Calculated densities of states near the Fermi level of crystals of space group P-62m

Consider the following 10 crystals of space group P-62m. Their densities of states near the Fermi level were calculated using FLEUR MaX-R8.1 at the PW91 level, and the results are given in the table. Before these calculations were made, each structure was relaxed using PBE. The mean atomic mass listed here is fixed by the formula and is not part of the computed data.

```
crystal  mean atomic mass (u)  DOS within 0.2 eV of the Fermi level (states/eV per atom)
ZrZnP                    62.5                                                      0.572
CoMoSi                   61.0                                                      1.112
PdWGe                   121.0                                                      0.700
ZrNiCu                   71.2                                                      0.747
ZrFeP                    59.3                                                      0.509
ZrCoP                    60.4                                                      0.628
Ti6Si2B                  39.4                                                      0.672
Ta6Si2B                 128.1                                                      1.004
TiPdGe                   75.6                                                      0.502
ZrNiP                    60.3                                                      0.744
```

- The density of states near the Fermi level is highest for CoMoSi (1.112 states/eV per atom) and lowest for TiPdGe (0.502 states/eV per atom).
- In this table there is no clear relation between the density of states near the Fermi level and the mean atomic mass.
- If we group together the 3 crystals that contain silicon, their densities of states near the Fermi level average 0.929 states/eV per atom. The other crystals average 0.629 states/eV per atom.